### Computed volume per atom and density for a set of crystals of space group Fm-3m

This entry collects volume per atom and density for 10 crystals of space group Fm-3m. The values come from mBEEF calculations carried out in VASP 6.6.1. The mean atomic mass column is derived from the formula, not from the calculations.

| crystal | volume per atom (Å³) | density (g/cm³) | mean atomic mass (u) |
|---|---|---|---|
| InAg7 | 17.90 | 10.1 | 108.7 |
| VW3 | 14.83 | 16.9 | 150.6 |
| Sr2TiSnO6 | 12.78 | 5.7 | 43.8 |
| Cu7W | 12.11 | 10.8 | 78.6 |
| InPt7 | 15.10 | 20.3 | 185.0 |
| Rh7W | 13.65 | 13.7 | 113.0 |
| Au7W | 16.70 | 19.4 | 195.3 |
| InCu7 | 12.60 | 9.2 | 70.0 |
| InPd7 | 15.22 | 11.7 | 107.5 |
| Sr2ZrPdO6 | 13.08 | 6.0 | 46.9 |

As a rule, though not always, a higher mean atomic mass comes with a larger volume per atom. InPt7 and InAg7 run against this trend. The mean atomic mass of InPt7 is higher (185.0 u versus 108.7 u), while its volume per atom is smaller (15.10 Å³ versus 17.90 Å³). Comparing VW3 with InPd7 gives a further exception. Although the mean atomic mass is higher for VW3 (150.6 u) than for InPd7 (107.5 u), the volume per atom of VW3 (14.83 Å³) is smaller than that of InPd7 (15.22 Å³). Of the crystals listed, InAg7 has the largest volume per atom (17.90 Å³) and Cu7W the smallest (12.11 Å³).